Calculated distance to the site's neighbours and maximum gap near the Fermi level of point defects in crystals that contain carbon

Below are the distance to the site's neighbours and maximum gap near the Fermi level of 10 point defects in crystals that contain carbon. All values come from PBE calculations run in VASP.

| crystal | crystal structure | defect | mean distance to neighbours (Å) | max. gap near the Fermi level (eV) |
|---|---|---|---|---|
| HfSiC2 | P3m1 | Al-doped, cell of 32 atoms | 2.086 | 1.0 |
| ZrSiC2 | P6_3mc | Bi-doped, cell of 32 atoms | 2.273 | 0.3 |
| GeC7 | P-43m | Si-doped, cell of 64 atoms | 1.767 | 2.4 |
| Si4SnC5 | P3m1 | 8.33% Ga | 2.055 | 1.4 |
| SiC4 | R3m | B-doped, cell of 40 atoms | 1.845 | 0.2 |
| LiC | Immm | 12.5% Mg, −1.5% biaxial strain in the (100) plane | 2.170 | 3.0 |
| HfTiSi2C4 | P3m1 | In-doped, cell of 32 atoms | 2.228 | 0.7 |
| SiC | I-4m2 | 6.25% B, +1% biaxial strain in the (001) plane | 1.769 | 1.0 |
| BC2N | P222_1 | 25% S | 1.795 | 0.2 |
| SiPbC2 | P3m1 | 8.33% Ga | 2.035 | 0.4 |

In this table there is no clear relation between the maximum gap near the Fermi level and the distance to the site's neighbours. For the distance to the site's neighbours, the range runs from 1.767 Å for Si-doped GeC7 up to 2.273 Å for Bi-doped ZrSiC2.